# Computed surface energy and mean nearest-neighbour distance for films that contain cadmium

We ran MACE-MPA-0 in MACE 0.3.16 on 14 films that contain cadmium. What came out is the surface energy and mean nearest-neighbour distance you see in the table.

| crystal | crystal structure | film | surface energy (J/m²) | mean nearest-neighbour distance (Å) |
|---|---|---|---|---|
| ScInCdO4(11-20) | R3m | 8.7 Å | 0.93 | 2.1062 |
| Be4CdSe2S3(11-20) | R3m | 7.2 Å | 0.28 | 2.1346 |
| Cd3Se2S(10-10) | P-3m1 | 6.8 Å | 0.43 | 2.5745 |
| MnCdTe2(10-10) | P-3m1 | 3.7 Å | 0.25 | 2.8634 |
| HfCdO3(11-20) | R3c | 11.0 Å | 1.09 | 2.0695 |
| CdO(110) | rock salt | 6.7 Å | 1.08 | 2.2946 |
| CdPtPb(110) | half-Heusler | 11.5 Å | 0.53 | 2.8255 |
| MgCd4Te4S(010) | Cm | 6.9 Å | 0.22 | 2.6960 |
| Cd2HgTe2Se(100) | I-4m2 | 6.9 Å | 0.17 | 2.7380 |
| MgZnCdTe3(11-20) | P3m1 | 4.5 Å | 0.18 | 2.6881 |
| ZnCdSeS(11-20) | P3m1 | 6.1 Å | 0.22 | 2.4132 |
| CdSnTe2(11-20) | R-3m | 8.9 Å | 0.13 | 2.9008 |
| CdAs2O6(11-20) | P-31m | 7.3 Å | 0.90 | 1.8601 |
| Zn2CdS3(100) | I-4m2 | 5.9 Å | 0.43 | 2.3647 |

The surface energy and the mean nearest-neighbour distance mostly pull in opposite directions. The crystals with the higher surface energy tend to have the smaller mean nearest-neighbour distance. But look at CdPtPb(110) and ZnCdSeS(11-20). CdPtPb(110) has the higher surface energy, 0.53 J/m² against 0.22 J/m². Yet its mean nearest-neighbour distance is larger: 2.8255 Å against 2.4132 Å.